Computed formation energy, volume per atom and density for a set of crystals of space group P-3m1 that contain molybdenum

The following table holds results for 10 crystals of space group P-3m1 that contain molybdenum, namely their formation energy, volume per atom and density. These were computed with SevenNet-0 in SevenNet. No calculation is involved in the mean atomic mass, which is obtained from the formula.

```
crystal    mean atomic mass (u)  formation energy (eV/atom)  volume per atom (Å³)  density (g/cm³)
WMo2                      125.2                      -0.023                  16.1           12.954
TaNb3Mo2                  108.6                      -0.185                  17.4           10.384
NiMo2                      83.5                       0.007                  14.4            9.610
Hf2MoN3                    82.5                      -1.240                  11.2           12.218
CrW2MoN4                   71.5                      -0.403                   9.9           11.957
Zr2MoN3                    53.4                      -1.159                  11.5            7.688
ZrTiMo4N6                  50.6                      -0.769                  10.6            7.953
VMo2N3                     47.5                      -0.699                   9.7            8.121
TiMoN2                     43.0                      -1.038                  10.0            7.117
Ti2MoN3                    39.0                      -1.264                   9.8            6.613
```

In this table, a higher mean atomic mass mostly goes along with a larger volume per atom. This does not hold for CrW2MoN4 and ZrTiMo4N6. Although CrW2MoN4 has the higher mean atomic mass of the two (71.5 u against 50.6 u), its volume per atom is smaller, at 9.9 Å³ against 10.6 Å³.